Crystals of space group Cm: band gap and mean nearest-neighbour distance

This record gives calculated band gap and mean nearest-neighbour distance for 17 crystals of space group Cm. The calculations were run in the unnamed code with r2SCAN.

```
crystal,band gap (eV),mean nearest-neighbour distance (Å)
AlGa7N8,2.640,1.9272
Hg4SeS3,0.000,2.5733
ZnInCuSe3,0.197,2.4478
SrCa5Li3Pt3,0.000,2.7654
AlIn2As2P,1.130,2.4645
GeSnTe2,0.510,2.9080
AlGa3In2As6,0.636,2.4837
Al3Ga2InAsP5,1.785,2.3879
Zr2HfN3,0.000,2.2723
Hf2TiVO8,0.668,1.8878
Si2Ge3Sn,0.423,2.4313
Si6GeSnC4,0.000,2.0036
Si7Ge2Sn,0.447,2.3815
In6As5P,0.219,2.6164
Si6Ge2SnC3,0.000,2.0549
Al2In3SbP4,1.223,2.4671
Pb4Se5S3,0.000,2.7477
```

Al3Ga2InAsP5 and Si7Ge2Sn had nearly the same mean nearest-neighbour distance (2.3879 Å and 2.3815 Å) but clearly different band gap: 1.785 eV against 0.447 eV. Sorting the entries by mean nearest-neighbour distance did not bring any order into the band gap. Averaged over the 3 crystals that contain gallium, the band gap was 1.687 eV. For the rest it was 0.344 eV.